**Maximum zone-centre phonon frequency without LO shift and mean nearest-neighbour distance in a set of crystals that contain selenium**

The table gives the maximum zone-centre phonon frequency without LO shift and mean nearest-neighbour distance of 17 crystals that contain selenium, all of which I computed at the LDA level using SIESTA.

```
crystal            max. phonon at Γ, no LO shift (cm⁻¹)  mean nearest-neighbour distance (Å)
InSe (rock salt)                                 104.79                                2.904
SnSe (P4/nmm)                                    124.07                                2.881
Ge2SeS (P4/mmm)                                  137.27                                2.739
PbSe (Cmcm)                                      143.94                                2.839
Na2Au2TeSe (P4mm)                                191.00                                2.891
ZnHgTeSe (R3m)                                   217.67                                2.582
Cu2SeI2 (Pmmm)                                   243.34                                2.427
Ca2SeS (P-6m2)                                   245.60                                2.778
GaAgSe2 (I-42d)                                  249.81                                2.459
Hg2SeS (P3m1)                                    267.85                                2.556
In4TeSeS2 (P3m1)                                 270.12                                2.632
CdHgSeS (P3m1)                                   272.94                                2.547
AuIrSe2 (R-3m)                                   284.24                                2.449
Ni3Se2 (R32)                                     293.36                                2.337
TiW2Se6 (R-3)                                    331.78                                2.526
GeSeS (P2_1/m)                                   350.57                                2.464
WMoSe4 (P-6m2)                                   350.75                                2.531
```

In terms of maximum zone-centre phonon frequency without LO shift, WMoSe4 (350.75 cm⁻¹) and InSe (104.79 cm⁻¹) mark the two ends of the set. Across the table, the maximum zone-centre phonon frequency without LO shift and the mean nearest-neighbour distance broadly move in opposite directions. Compare CdHgSeS and Cu2SeI2. The maximum zone-centre phonon frequency without LO shift of CdHgSeS is higher (272.94 cm⁻¹ against 243.34 cm⁻¹), but its mean nearest-neighbour distance is larger (2.547 Å against 2.427 Å), contrary to the tendency.